**Calculated formation energy, density and mean nearest-neighbour distance for crystals of four elements**

Here we look at 6 crystals of four elements. The table shows their formation energy, density and mean nearest-neighbour distance. We calculated these values with SevenNet-l3i5, using SevenNet. Note the mean atomic mass in the table. It depends only on the formula and is not a calculation result.

```
crystal            formation energy (eV/atom)  density (g/cm³)  mean atomic mass (u)  mean nearest-neighbour distance (Å)
BaHgSeO (Pm)                           -1.276              7.1                 108.2                                2.498
LiGaTeS (P3m1)                         -0.611              4.7                  59.1                                2.657
InAgSnO4 (Pmc2_1)                      -1.228              7.0                  57.9                                2.121
BaSrRu2O6 (Fm-3m)                      -1.713              6.7                  52.3                                2.180
YNbCd2O6 (Fm-3m)                       -1.859              5.7                  50.3                                2.205
NaLaZr2O6 (Pmm2)                       -3.104              5.0                  44.0                                2.145
```

There is a tendency in the table. Crystals with a higher mean atomic mass generally show a higher formation energy. It holds for most crystals, but not necessarily for all. The trend has exceptions, and BaHgSeO and LiGaTeS are one example. BaHgSeO has a higher mean atomic mass than LiGaTeS (108.2 u versus 59.1 u). Still, the formation energy of BaHgSeO is lower (-1.276 eV/atom versus -0.611 eV/atom).